### Table of formation energy and Young's modulus for crystals of space group Cm

Using UPET with PET-OMAD-S, formation energy and Young's modulus were computed for 10 crystals of space group Cm, and these values make up the table below. Unlike the other columns, the mean atomic mass comes from the chemical formula, not from the calculations.

| crystal | mean atomic mass (u) | formation energy (eV/atom) | Young's modulus (GPa) |
|---|---|---|---|
| Mg3CdTe4 | 87.0 | -0.713 | 31.6 |
| In4Sb2AsP | 101.1 | -0.117 | 56.7 |
| YAlGaInN4 | 44.6 | -0.781 | 123.9 |
| Zn2Cd3Se2S3 | 72.2 | -0.657 | 56.6 |
| ZnCdHgSe3 | 102.5 | -0.471 | 49.5 |
| AlGaInAs3 | 72.7 | -0.305 | 78.1 |
| AlGa3Bi3P | 111.8 | 0.000 | 54.5 |
| AlGa2Sb2As | 80.8 | -0.183 | 75.7 |
| Ba3Pd6SbAs2P3 | 94.3 | -0.771 | 73.0 |
| WMo2N3 | 69.6 | -0.551 | 515.9 |

Reading down the column, WMo2N3 has the highest Young's modulus, 515.9 GPa, and Mg3CdTe4 the lowest, 31.6 GPa. Young's modulus and mean atomic mass tend to move in opposite directions here, a higher Young's modulus mostly coming with a lower mean atomic mass. Against the tendency, In4Sb2AsP combines a higher Young's modulus than Mg3CdTe4 (56.7 GPa against 31.6 GPa) with a mean atomic mass that is higher (101.1 u against 87.0 u). For In4Sb2AsP the Young's modulus is 56.7 GPa, for Zn2Cd3Se2S3 it is 56.6 GPa, nearly equal. Their mean atomic mass, however, is 101.1 u and 72.2 u respectively.